## Films with (100) faces: electron affinity and surface energy

Below are the electron affinity and surface energy of 17 films with (100) faces, each obtained from a PBEsol calculation in the unnamed code.

| crystal | crystal structure | film | electron affinity (eV) | surface energy (J/m²) |
|---|---|---|---|---|
| Ca2PtO4(100) | Pbam | 8.6 Å | 3.787 | 1.881 |
| MgGeN2(100) | Pna2_1 | 13.8 Å | 3.460 | 1.758 |
| ZnAlNO(100) | Pca2_1 | 8.2 Å | 3.848 | 1.610 |
| ZrO2(100) | P2_1/c | 5.1 Å | 4.001 | 1.478 |
| Sr2Ca2BiSbO(100) | I4mm | 9.5 Å | 2.563 | 0.898 |
| CdAg2SiS4(100) | I-42m | 8.3 Å | 5.377 | 0.757 |
| ZrTiO4(100) | I-4m2 | 3.9 Å | 3.563 | 0.658 |
| MgH2(100) | rutile | 20.1 Å | 2.939 | 0.652 |
| NbGaO4(100) | I-4m2 | 3.8 Å | 3.974 | 0.559 |
| Mg2ZnCd2S5(100) | Imm2 | 6.0 Å | 3.829 | 0.557 |
| KNa2AsO4(100) | I-42m | 11.5 Å | 2.966 | 0.494 |
| CsAg3S2(100) | C2/m | 14.6 Å | 3.565 | 0.476 |
| InAg2BS4(100) | I-4 | 5.5 Å | 4.583 | 0.449 |
| SrO2(100) | Cmcm | 10.3 Å | 1.524 | 0.404 |
| Cd3SeS2(100) | Imm2 | 8.4 Å | 4.338 | 0.386 |
| Ag2GeTeS2(100) | Imm2 | 6.2 Å | 4.736 | 0.331 |
| ZnCd2Te3(100) | Imm2 | 8.9 Å | 3.712 | 0.274 |

No trend links the electron affinity to the surface energy among the listed crystals. Ca2PtO4(100) (3.787 eV) and Mg2ZnCd2S5(100) (3.829 eV) match in electron affinity. Their surface energy differs: 1.881 J/m² for Ca2PtO4(100), 0.557 J/m² for Mg2ZnCd2S5(100). Of the listed crystals, 6 contain sulfur. Their mean surface energy is 0.493 J/m², against 0.970 J/m² for the remainder.